For 8 films that contain aluminium, we calculated the electron affinity, ionisation energy and minimum direct gap with MS2 as implemented in GPAW. The calculations used structures that had previously been relaxed with PBEsol.

| crystal | crystal structure | film | electron affinity (eV) | ionisation energy (eV) | minimum direct gap (eV) |
|---|---|---|---|---|---|
| AlIn2N3(110) | – | 11 Å, Al at the surface | 4.9 | 5.344 | 0.55 |
| Al2GaP3(11-20) | P3m1 | 5.8 Å | 5.1 | 5.790 | 0.76 |
| GaAlAs2(010) | Cm | 10.1 Å | 4.4 | 5.375 | 1.39 |
| AlGaAsP(010) | Pmc2_1 | 20.4 Å | 4.1 | 5.419 | 1.60 |
| AlGaO3(10-11) | R-3 | 8.1 Å | 4.3 | 7.417 | 3.16 |
| GaAlP2(11-20) | R3m | 11.6 Å | 4.4 | 5.829 | 1.92 |
| Al4GaP5(100) | I-4 | 4.3 Å | 5.1 | 5.947 | 0.89 |
| Al2Ga2GeO8(001) | C2/m | 7.6 Å | 5.3 | 6.912 | 1.65 |

There is a tendency for the minimum direct gap to be larger where the ionisation energy is higher. A departure from this pattern appears for Al2GaP3(11-20) and GaAlAs2(010). The ionisation energy is higher for Al2GaP3(11-20) (5.790 eV) than for GaAlAs2(010) (5.375 eV), yet the minimum direct gap is smaller for Al2GaP3(11-20) (0.76 eV) than for GaAlAs2(010) (1.39 eV). The same kind of deviation occurs for Al4GaP5(100) and AlGaAsP(010). Al4GaP5(100) shows the higher ionisation energy of the two, 5.947 eV compared with 5.419 eV. Its minimum direct gap is still smaller than that of AlGaAsP(010), 0.89 eV compared with 1.60 eV. With ionisation energy values of 5.790 eV and 5.829 eV, Al2GaP3(11-20) and GaAlP2(11-20) are close in ionisation energy. Their minimum direct gap values, 0.76 eV and 1.92 eV, are clearly apart.